The table lists 8 nitrogen vacancies in crystals that contain nitrogen with their maximum shift of a host atom, gap between filled and empty levels and maximum atomic spin moment. All values were calculated with r2SCAN in VASP.

| crystal | crystal structure | defect | max. shift of a host atom (Å) | gap between filled and empty levels (eV) | max. spin moment of an atom (μB) |
|---|---|---|---|---|---|
| Zr3Si3N8 | R3 | N vacancy (next to 3 Si), cell of 27 atoms | 0.16 | 0.00 | 0.08 |
| Si2Ge3SnN8 | Pm | N vacancy (site 1 of 8), cell of 27 atoms | 0.61 | 0.00 | 0.17 |
| Sc3Al4GaN8 | Cm | N vacancy (site 4 of 8), cell of 31 atoms | 0.09 | 0.66 | 0.18 |
| BeSiN2 | Pna2_1 | N vacancy (site 2 of 2), cell of 31 atoms | 0.20 | 0.90 | 0.18 |
| Al5GaN6 | P31m | N vacancy (site 2 of 3), cell of 35 atoms | 0.06 | 0.65 | 0.20 |
| ZrSi5N8 | I-4 | N vacancy (next to 3 Si), cell of 27 atoms | 0.19 | 0.88 | 0.20 |
| BN | wurtzite | N vacancy, cell of 47 atoms | 0.11 | 0.78 | 0.40 |
| NaNO2 | Imm2 | N vacancy, cell of 31 atoms | 0.92 | 1.07 | 0.44 |

In general, a larger gap between filled and empty levels goes with a larger maximum atomic spin moment. The N vacancy in BeSiN2 and the N vacancy in Al5GaN6 break the tendency. With 0.90 eV, the N vacancy in BeSiN2 has a larger gap between filled and empty levels than the N vacancy in Al5GaN6, which has 0.65 eV. Yet the maximum atomic spin moment of the N vacancy in BeSiN2, 0.18 μB, is smaller than that of the N vacancy in Al5GaN6, 0.20 μB. The mean gap between filled and empty levels is 0.45 eV for the 4 crystals that contain silicon, and 0.79 eV for the others.